The table lists energy above the bulk, mean nearest-neighbour distance and density of states near the Fermi level for 14 single layers. All values were obtained from rev-vdW-DF2 calculations in Quantum ESPRESSO 7.5.

| crystal | energy above the bulk (J/m²) | mean nearest-neighbour distance (Å) | DOS within 0.2 eV of the Fermi level (states/eV per atom) |
|---|---|---|---|
| YCl | 0.2 | 2.7662 | 1.644 |
| YCI | 0.3 | 2.2539 | 0.300 |
| HfSnTe2Se2 | 0.3 | 2.7435 | 0.207 |
| TaSnS4 | 0.3 | 2.4948 | 0.443 |
| CdSiTe2Se | 0.3 | 2.7801 | 0.378 |
| HfTiTe2Se2 | 0.3 | 2.6579 | 0.333 |
| GeTe3S | 0.4 | 2.7087 | 0.299 |
| NbBSe | 0.4 | 2.3006 | 0.251 |
| Nb2PdS6 | 0.4 | 2.4131 | 0.171 |
| VSe2 | 0.4 | 2.4720 | 0.862 |
| YVS6 | 0.4 | 2.2907 | 0.295 |
| SnPbTeSe2 | 0.4 | 2.8434 | 0.443 |
| ReMoS4 | 0.4 | 2.3933 | 0.514 |
| VS2 | 0.5 | 2.3442 | 0.790 |

No clear relation between mean nearest-neighbour distance and density of states near the Fermi level is apparent in this table. Across the set, density of states near the Fermi level spans 0.171 states/eV per atom (Nb2PdS6) to 1.644 states/eV per atom (YCl). With a mean nearest-neighbour distance of 2.7662 Å, YCl is close to HfSnTe2Se2 (2.7435 Å). Their densities of states near the Fermi level, however, are 1.644 states/eV per atom and 0.207 states/eV per atom.